# Calculated density of states near the Fermi level and defect formation energy of point defects in crystals that contain silicon

The following table gives 15 point defects in crystals that contain silicon together with their density of states near the Fermi level and defect formation energy, as obtained from PBEsol calculations run in VASP.

```
crystal	crystal structure	defect	DOS within 0.4 eV of the Fermi level (states/eV per atom)	defect formation energy (eV)
Li2Si	R-3m	Li vacancy (13-fold site), cell of 23 atoms	0.190	0.907
Ni8Si3Ge	Pm	Ni vacancy (site 2 of 8), cell of 23 atoms	0.425	1.225
SiC	NiAs type	Si-on-C antisite, cell of 36 atoms	0.119	5.426
NiSi	P2_13	H interstitial, cell of 33 atoms	0.367	1.389
TaNiSi	half-Heusler	Si vacancy, cell of 23 atoms	0.463	2.157
Si4GeSn3	R3m	Sn-on-Si antisite (next to 4 Si), cell of 32 atoms	0.145	0.023
ZrCuSi2	P4/nmm	Zr-on-Cu antisite, cell of 32 atoms	0.351	1.500
ZrSi	Pnma	O interstitial, cell of 33 atoms	0.347	-2.055
TiSiGeC	P3m1	C vacancy, cell of 35 atoms	0.281	0.457
WMo3Si8	C2/m	Si vacancy (site 4 of 4), cell of 35 atoms	0.334	3.190
CoSi2	fluorite	B interstitial, cell of 49 atoms	0.279	1.278
TiTa3Si8	C222	Ta vacancy (10-fold site), cell of 23 atoms	0.280	3.178
FeSiAs	half-Heusler	Si vacancy, cell of 23 atoms	0.790	1.301
TaSi5Ge6	P-4m2	Ta interstitial, cell of 25 atoms	0.371	-0.567
TaNbSi2C4	P3m1	Nb-on-Si antisite (site 1 of 2), cell of 32 atoms	0.361	0.460
```

We looked for a connection between density of states near the Fermi level and defect formation energy in these data but found none that is clear. A similar density of states near the Fermi level does not guarantee a similar defect formation energy. The Zr-on-Cu antisite in ZrCuSi2 has 0.351 states/eV per atom and the O interstitial in ZrSi has 0.347 states/eV per atom, yet their defect formation energy values are 1.500 eV and −2.055 eV. The density of states near the Fermi level ranges from 0.119 states/eV per atom for the Si-on-C antisite in SiC up to 0.790 states/eV per atom for the Si vacancy in FeSiAs. All defects considered here are neutral, and their energies refer to atoms exchanged with the pure elements.